**Table of work function and surface energy for films with (110) faces**

Here are 9 films with (110) faces with their work function and surface energy. The values come from LDA calculations run in VASP.

```
crystal       crystal structure    film  work function (eV)  surface energy (J/m²)
GaIr(110)             CsCl type  10.8 Å                5.26                    1.4
NiPtSi2(110)               P4mm   6.9 Å                5.22                    1.0
RuGe(110)             CsCl type  12.7 Å                5.07                    1.7
MnRh(110)             CsCl type  12.5 Å                5.01                    2.4
AlNi(110)             CsCl type   8.0 Å                4.94                    1.9
TiMnCo2(110)            Heusler   8.0 Å                4.75                    2.5
TiPtGe(110)        half-Heusler   4.2 Å                4.51                    2.1
NbAs(110)                I4_1md   7.3 Å                4.31                    2.3
ZrN(110)              rock salt   4.8 Å                3.44                    3.2
```

The largest work function belongs to GaIr(110) (5.26 eV), the smallest to ZrN(110) (3.44 eV). As a rule, though with exceptions, the work function is smaller where the surface energy is higher. Compare MnRh(110) and TiPtGe(110): MnRh(110) has a surface energy of 2.4 J/m² and TiPtGe(110) one of 2.1 J/m², so MnRh(110) has the higher surface energy. Its work function is larger, though: 5.01 eV for MnRh(110), 4.51 eV for TiPtGe(110).